We calculated the distance to the site's neighbours and change in volume per atom of 7 point defects in crystals that contain zirconium with CHGNet 0.3.0 in the chgnet package and list the results below.

| crystal | crystal structure | defect | mean distance to neighbours (Å) | change in volume (%) |
|---|---|---|---|---|
| SrZrO3 | cubic perovskite | 16.7% N | 2.2143 | 2.4 |
| ZrO2 | P4_2/nmc | 12.5% Ag | 2.0884 | 2.9 |
| Zr3N2O3 | Cmc2_1 | 25% C | 2.2208 | 1.5 |
| BaSrZrTiO6 | F-43m | Fe-doped, cell of 40 atoms | 2.0721 | -1.8 |
| ZrTiSi4 | P2_1/m | Hf-doped, cell of 24 atoms | 2.8189 | -0.3 |
| ZrHf2TiO8 | Pm | 12.5% N | 2.4428 | 1.0 |
| ZrHfO4 | I4_1/a | Ta-doped, cell of 24 atoms | 1.9394 | 0.3 |

The distance to the site's neighbours ranges from 1.9394 Å for Ta-doped ZrHfO4 to 2.8189 Å for Hf-doped ZrTiSi4. Knowing the change in volume per atom of a crystal in this set says little about its distance to the site's neighbours. Of the crystals listed, 3 contain titanium. Their distance to the site's neighbours averages 2.4446 Å, that of the others 2.1157 Å.